Using PBE in CP2K, we calculated the effective electron mass and band gap of 9 crystals that contain lead, and the results are collected in the table below. The figure for mean atomic mass is no product of the calculations: the formula fixes it.

| crystal | structure | electron mass (mₑ) | band gap (eV) | mean atomic mass (u) |
|---|---|---|---|---|
| Si6PbC7 | I-4m2 | 0.3 | 0.9 | 32.84 |
| SrZrSnPbO6 | I-4 | 0.4 | 3.1 | 60.07 |
| PbGeO3 | R32 | 0.6 | 0.9 | 65.57 |
| PbAsO3 | Fm-3m | 0.2 | 0.3 | 66.02 |
| ZrSnPb2O6 | R3m | 0.3 | 2.8 | 72.03 |
| SiGe3Pb4C8 | I-4m2 | 0.2 | 1.1 | 73.18 |
| NbPb2BiO6 | Amm2 | 0.6 | 1.9 | 81.23 |
| HfPbO3 | Pbam | 0.3 | 2.7 | 86.74 |
| ZnPbTe2 | R3m | 0.4 | 0.5 | 131.94 |

The effective electron mass and the band gap show no clear relation to each other here. As a rule, PBE gives band gaps that are smaller than the measured ones.